For each of 11 films with (100) faces, the table gives electron affinity, ionisation energy and mean nearest-neighbour distance. Values are results of PBEsol calculations carried out with GPAW 26.7.0.

```json
[
  {"crystal": "Cd3Te2Se(100)", "crystal structure": "I-4m2", "film": "6.7 Å", "electron affinity (eV)": 3.95, "ionisation energy (eV)": 5.29, "mean nearest-neighbour distance (Å)": 2.6828},
  {"crystal": "NaZnAs(100)", "crystal structure": "P4/nmm", "film": "8.2 Å", "electron affinity (eV)": 3.25, "ionisation energy (eV)": 3.54, "mean nearest-neighbour distance (Å)": 2.6436},
  {"crystal": "PbClF(100)", "crystal structure": "P4/nmm", "film": "10.2 Å", "electron affinity (eV)": 2.97, "ionisation energy (eV)": 6.36, "mean nearest-neighbour distance (Å)": 2.5821},
  {"crystal": "In3SbP2(100)", "crystal structure": "I-4m2", "film": "8.6 Å", "electron affinity (eV)": 4.05, "ionisation energy (eV)": 4.73, "mean nearest-neighbour distance (Å)": 2.5760},
  {"crystal": "Ga5SbAs4(100)", "crystal structure": "Imm2", "film": "8.2 Å", "electron affinity (eV)": 4.00, "ionisation energy (eV)": 4.89, "mean nearest-neighbour distance (Å)": 2.4695},
  {"crystal": "Zn2CdSeS2(100)", "crystal structure": "I-4m2", "film": "5.9 Å", "electron affinity (eV)": 3.87, "ionisation energy (eV)": 5.71, "mean nearest-neighbour distance (Å)": 2.3464},
  {"crystal": "PdSeS(100)", "crystal structure": "Pca2_1", "film": "8.5 Å", "electron affinity (eV)": 5.07, "ionisation energy (eV)": 5.16, "mean nearest-neighbour distance (Å)": 2.2777},
  {"crystal": "HfSnO4(100)", "crystal structure": "Cmmm", "film": "13.6 Å", "electron affinity (eV)": 6.08, "ionisation energy (eV)": 7.57, "mean nearest-neighbour distance (Å)": 2.0253},
  {"crystal": "Si2GeC(100)", "crystal structure": "Pmn2_1", "film": "10.1 Å", "electron affinity (eV)": 4.63, "ionisation energy (eV)": 4.90, "mean nearest-neighbour distance (Å)": 1.9959},
  {"crystal": "TiSiO4(100)", "crystal structure": "Cmmm", "film": "9.4 Å", "electron affinity (eV)": 6.78, "ionisation energy (eV)": 7.52, "mean nearest-neighbour distance (Å)": 1.7849},
  {"crystal": "GeO2(100)", "crystal structure": "P4_12_12", "film": "7.4 Å", "electron affinity (eV)": 5.05, "ionisation energy (eV)": 7.55, "mean nearest-neighbour distance (Å)": 1.7649}
]
```

At the upper end of the electron affinity range is TiSiO4(100) with 6.78 eV. At the lower end is PbClF(100) with 2.97 eV. In general, the mean nearest-neighbour distance is smaller where the electron affinity is larger. The relation is a tendency, not a rule. The tendency does not hold for Cd3Te2Se(100) compared with PbClF(100). With a larger electron affinity (3.95 eV, against 2.97 eV for PbClF(100)), Cd3Te2Se(100) has a larger mean nearest-neighbour distance, 2.6828 Å against 2.5821 Å. With almost equal electron affinities, 5.07 eV for PdSeS(100) and 5.05 eV for GeO2(100), the two crystals differ clearly in mean nearest-neighbour distance, at 2.2777 Å and 1.7649 Å.